The table lists the minimum direct gap, mean nearest-neighbour distance and density of 10 crystals that contain nitrogen, calculated with LDA in SIESTA 5.4.2.

| crystal | structure | minimum direct gap (eV) | mean nearest-neighbour distance (Å) | density (g/cm³) |
|---|---|---|---|---|
| TaNbN2 | Imm2 | 0.612 | 2.19 | 12.0 |
| BaHfN2 | R3m | 2.258 | 2.11 | 7.6 |
| ScAlIn2N4 | R3m | 1.806 | 2.20 | 6.8 |
| Al2GaInN4 | P2/m | 1.557 | 2.07 | 6.4 |
| InAlN2 | P-6m2 | 1.590 | 2.04 | 5.7 |
| Al2Ga2InN5 | Cm | 2.013 | 1.91 | 5.5 |
| AlGa2N3 | Cc | 2.820 | 1.89 | 5.3 |
| AlGa2N3 | Imm2 | 2.786 | 1.89 | 5.3 |
| AlGa2N3 | I-4m2 | 2.753 | 1.91 | 5.3 |
| Al2PN | Cm | 0.644 | 2.01 | 2.8 |

Of all entries, TaNbN2 has the highest density (12.0 g/cm³) and Al2PN the lowest density (2.8 g/cm³). On the whole, the mean nearest-neighbour distance is larger where the density is higher. One exception is AlGa2N3 (Cc) compared with Al2PN: a higher density (5.3 g/cm³ against 2.8 g/cm³), but a smaller mean nearest-neighbour distance (1.89 Å against 2.01 Å).